This table contains 14 crystals of space group P4mm. For each, the lattice parameter a, formation energy and minimum direct gap were calculated with r2SCAN+rVV10 in the unnamed plane-wave code.

| crystal | a (Å) | formation energy (eV/atom) | minimum direct gap (eV) |
|---|---|---|---|
| CdPbO2 | 4.2106 | -1.0547 | 0.93 |
| ZnGeO2 | 3.7047 | -1.1164 | 2.17 |
| ZnPbO2 | 3.9540 | -1.2115 | 2.10 |
| ZnCdSn2O4 | 3.9024 | -1.2632 | 1.35 |
| GeSn3O4 | 3.7359 | -1.3391 | 1.80 |
| MgSn3O4 | 3.8173 | -1.6752 | 1.96 |
| BaSnO2 | 4.2113 | -2.1408 | 1.55 |
| CaSnO2 | 3.8997 | -2.1865 | 2.17 |
| Ba2TiPbO6 | 5.7927 | -2.7354 | 2.05 |
| CaTi2SnO6 | 3.7989 | -2.9701 | 2.67 |
| CaTi2PbO6 | 3.8554 | -3.0281 | 3.17 |
| Sr2GeSnF8 | 4.1783 | -3.2989 | 4.08 |
| SrTiO3 | 3.8952 | -3.5317 | 2.69 |
| Ba2ZrTiO6 | 5.7498 | -3.5813 | 2.90 |

The minimum direct gap is largest for Sr2GeSnF8, at 4.08 eV, and smallest for CdPbO2, at 0.93 eV. Ordering the crystals by formation energy shows that the minimum direct gap is generally smaller where the formation energy is higher. Compared with BaSnO2, ZnGeO2 has a higher formation energy (-1.1164 eV/atom against -2.1408 eV/atom) but a minimum direct gap that is larger (2.17 eV against 1.55 eV). This pair runs against the tendency.

Whether each of these crystals can be made is not settled by such calculations, and some of them exist only on paper.